**Crystals of four elements: formation energy and mean nearest-neighbour distance**

For 19 crystals of four elements, I calculated formation energy and mean nearest-neighbour distance with PBEsol in SIESTA 5.4.2, and the table collects them. Mean atomic mass in the table comes from the formula, not from the calculations.

| crystal | structure | formation energy (eV/atom) | mean atomic mass (u) | mean nearest-neighbour distance (Å) |
|---|---|---|---|---|
| Hg2Sn2Te3Se | C2/m | -0.27 | 138 | 2.973 |
| LaGaPt2Ge | Pmm2 | -0.97 | 134 | 2.662 |
| GaIn3Sb3P | Amm2 | -0.10 | 101 | 2.622 |
| NiAuPdSb | P3m1 | 0.21 | 121 | 2.590 |
| Ga2InAs2P | P3m1 | -0.27 | 73 | 2.457 |
| Y6ScAlN8 | R-3m | -1.97 | 45 | 2.350 |
| Ni2PtRuSi4 | Pm | -0.62 | 66 | 2.344 |
| NaTi2SbC | P4/mmm | -0.22 | 50 | 2.314 |
| BaZr2PbO6 | P4/mmm | -3.06 | 62 | 2.252 |
| Al2Ga3P4N | R3m | -0.42 | 40 | 2.235 |
| TaNb7C4N4 | C2 | -0.94 | 58 | 2.223 |
| ZnGeAsN | P3m1 | 0.20 | 57 | 2.117 |
| ZrSi6Ge2C5 | R3m | 0.11 | 33 | 2.060 |
| SrMoSnO6 | P312 | -2.20 | 44 | 2.019 |
| LaScAl2O6 | Fm-3m | -3.35 | 33 | 2.007 |
| Li2FeCuO4 | I-4m2 | -1.46 | 25 | 1.954 |
| La4B2N3O2 | Cm | -2.00 | 59 | 1.941 |
| Pb2SeSO6 | Pm | -1.23 | 62 | 1.851 |
| Mg3ZnSi2O8 | R-3m | -2.74 | 23 | 1.791 |

Hg2Sn2Te3Se has the largest mean nearest-neighbour distance here (2.973 Å), and Mg3ZnSi2O8 the smallest (1.791 Å). Crystals with a higher mean atomic mass mostly have a larger mean nearest-neighbour distance as well, though not in every case. Compare Pb2SeSO6 with Al2Ga3P4N: Pb2SeSO6 has the higher mean atomic mass, 62 u against 40 u, while its mean nearest-neighbour distance of 1.851 Å is smaller than the 2.235 Å of Al2Ga3P4N.